### Table of minimum direct gap and electron affinity for films with (11-20) faces

For this part of the report, 11 films with (11-20) faces were calculated with WC in SIESTA 5.4.2, and their minimum direct gap and electron affinity are given in the table.

```
crystal,crystal structure,film,minimum direct gap (eV),electron affinity (eV)
AlInAs2(11-20),R3m,4.2 Å,1.87,3.563
LuF3(11-20),P-3m1,3.9 Å,7.10,1.923
Si7C(11-20),P3m1,7.3 Å,0.52,4.412
SnPbTeS(11-20),R3m,6.5 Å,0.55,4.051
ZnCdTeSe(11-20),R3m,4.4 Å,2.33,3.229
SrCuSb(11-20),P6_3/mmc,4.5 Å,1.28,2.403
CaHgI2F2(11-20),R-3m,5.9 Å,2.14,3.720
Li2ZnCdP2(11-20),R3m,8.4 Å,1.26,2.822
Bi(11-20),R-3m,6.9 Å,0.33,4.189
Ge4SnTe4S(11-20),R3m,8.4 Å,0.80,4.018
SiGe2Sn(11-20),R3m,"6.2 Å, H-capped",1.50,3.366
```

- Crystals with a larger electron affinity tended to have a smaller minimum direct gap.
- An exception to this was CaHgI2F2(11-20): its electron affinity (3.720 eV) was larger than that of Li2ZnCdP2(11-20) (2.822 eV), but its minimum direct gap (2.14 eV) was larger than that of Li2ZnCdP2(11-20) (1.26 eV).
- The largest electron affinity in the table was found for Si7C(11-20), at 4.412 eV, while the smallest electron affinity was that of LuF3(11-20), at 1.923 eV.